Substitution energy, distance to the site's neighbours and maximum gap near the Fermi level computed for a set of point defects in crystals that contain silver

Listed below are 9 point defects in crystals that contain silver with their substitution energy, distance to the site's neighbours and maximum gap near the Fermi level, all calculated with PBEsol using VASP 6.6.1.

| crystal | crystal structure | defect | substitution energy (eV) | mean distance to neighbours (Å) | max. gap near the Fermi level (eV) |
|---|---|---|---|---|---|
| NaAgBr2 | R-3m | I-doped, cell of 28 atoms | 0.39 | 3.0071 | 1.972 |
| LiIn2AgTe4 | I-4 | Cd-doped, cell of 32 atoms | 1.67 | 2.8273 | 0.576 |
| Mg2GaAgS4 | Pmn2_1 | Li-doped, cell of 32 atoms | -2.03 | 2.4525 | 2.314 |
| Cu3AgI4 | P-43m | Cd-doped, cell of 32 atoms | 1.01 | 2.9661 | 0.771 |
| AlAgS2 | I-42d | Cu-doped, cell of 32 atoms | -0.12 | 2.3346 | 1.703 |
| Cs2InAgCl6 | Fm-3m | Hg-doped, cell of 40 atoms | 0.49 | 2.6963 | 0.548 |
| Cs2AgSbCl6 | Fm-3m | Br-doped, cell of 30 atoms | 0.24 | 2.7521 | 1.080 |
| Ag2O | P4_2/nnm | Mg-doped, −0.8% biaxial strain in the (001) plane, cell of 24 atoms | -2.90 | 1.8959 | 0.217 |
| NaAgH2O2 | P2_12_12 | Zn-doped, cell of 36 atoms | -0.57 | 1.9781 | 0.694 |

Most crystals with a higher substitution energy also show a larger distance to the site's neighbours. Cd-doped LiIn2AgTe4 has a higher substitution energy than I-doped NaAgBr2, 1.67 eV against 0.39 eV. Its distance to the site's neighbours is nevertheless smaller, 2.8273 Å against 3.0071 Å.